**Table of mean nearest-neighbour distance and surface energy for films with (010) faces that contain nitrogen**

Using UPET with PET-MAD-S 1.6, we calculated the mean nearest-neighbour distance and surface energy of 15 films with (010) faces that contain nitrogen. The table summarises these values.

```
crystal            crystal structure    film  mean nearest-neighbour distance (Å)  surface energy (J/m²)
AlB2N3(010)                       Cm   5.3 Å                               1.5199                   1.54
B2AsN(010)                      C2/m   3.9 Å                               1.5433                   1.32
GaInN2(010)                   Pmc2_1   5.8 Å                               1.9514                   1.47
Nb2V2CN3(010)                     Cm   6.1 Å                               1.9691                   2.52
Hf2V2CN3(010)                   C2/m   4.6 Å                               2.0329                   3.02
ScTi2N3(010)                    Immm   4.3 Å                               2.0574                   1.55
Nb3CN2(010)                     Amm2  13.7 Å                               2.0652                   3.02
W2MoN3(010)                       Cm   4.3 Å                               2.0674                   2.32
Ti2Mo2CN(010)                   Imm2   4.2 Å                               2.0813                   2.19
Ta2WCN2(010)                    Amm2   5.8 Å                               2.1061                   3.40
YScN2(010)                      C2/m   9.9 Å                               2.1517                   2.31
ScInN2(010)                     C2/m   8.0 Å                               2.1744                   2.43
Sc5InN6(010)                    Cmmm  13.7 Å                               2.2085                   1.41
AlGaIn3Sb3N2(010)                 Cm   8.0 Å                               2.2164                   0.29
Y2Sc2InN5(010)                  Immm   7.0 Å                               2.2741                   1.19
```

For the surface energy, the two extremes are Ta2WCN2(010), at 3.40 J/m², and AlGaIn3Sb3N2(010), at 0.29 J/m². For this set of crystals, the mean nearest-neighbour distance and the surface energy vary without any clear link between them. The mean surface energy is 2.83 J/m² among the 5 crystals that contain carbon and 1.58 J/m² among the rest.